The data set covers 8 crystals that contain hafnium. Their volumes per atom are computed values, from PET-OMAD-S calculations run in UPET. Unlike the other columns, the mean atomic mass comes straight from the composition and involves no calculation of the crystal.

```
crystal    structure  mean atomic mass (u)  volume per atom (Å³)
HfS2           Fd-3m                  80.9                22.102
Hf4Si3Ge        Cmmm                 108.9                17.469
HfAlPd2       P4/mmm                 104.6                15.700
HfB             Cmcm                  94.7                12.718
HfTaC2            Cm                  95.9                11.502
Hf3SnO8        P-4m2                  65.2                11.053
ZrHfO4          R-3m                  55.6                10.692
Hf2WMo3N6       P3m1                  76.1                10.397
```

Crystals with a higher mean atomic mass generally also have a larger volume per atom, although the pattern is not without exceptions. The trend does not hold for HfAlPd2 and HfS2. Although HfAlPd2 has the higher mean atomic mass of the two (104.6 u versus 80.9 u), its volume per atom of 15.700 Å³ is smaller than that of HfS2 (22.102 Å³). The values of volume per atom span from 10.397 Å³ (Hf2WMo3N6) up to 22.102 Å³ (HfS2).